Using UPET 0.3.1 at the PET-OMAD-S level, the density and mean nearest-neighbour distance were computed for 14 crystals of space group Pm-3m, and the table below reports them. The mean atomic mass is taken from the chemical formula and does not depend on the calculations.

| crystal | mean atomic mass (u) | density (g/cm³) | mean nearest-neighbour distance (Å) |
|---|---|---|---|
| Cs4Cl3F | 82.1 | 3.575 | 3.37 |
| KNa3I4 | 77.0 | 3.563 | 3.30 |
| Na3LiI4 | 72.9 | 3.874 | 3.15 |
| Te | 127.6 | 6.809 | 3.15 |
| Sr4TeS3 | 71.8 | 4.085 | 3.08 |
| Sn4TeSe3 | 104.9 | 6.293 | 3.03 |
| Ca3AsP | 45.2 | 2.441 | 2.90 |
| Li4ICl3 | 32.6 | 2.838 | 2.67 |
| Al4As3N | 43.3 | 4.520 | 2.52 |
| Si | 28.1 | 2.949 | 2.51 |
| Zn4S3O | 46.7 | 5.387 | 2.43 |
| Y3TiN4 | 46.3 | 5.886 | 2.36 |
| ZnCd3O4 | 58.3 | 7.886 | 2.31 |
| Li4ClF3 | 15.0 | 2.358 | 2.20 |

Among all entries, Cs4Cl3F shows the largest mean nearest-neighbour distance and Li4ClF3 the smallest mean nearest-neighbour distance, with values of 3.37 Å and 2.20 Å respectively. For most pairs of crystals in the table, the one whose mean atomic mass is higher also has the larger mean nearest-neighbour distance. A counterexample appears with ZnCd3O4 and Li4ICl3: with 58.3 u against 32.6 u, ZnCd3O4 has the higher mean atomic mass, and still its mean nearest-neighbour distance is smaller, at 2.31 Å compared with 2.67 Å.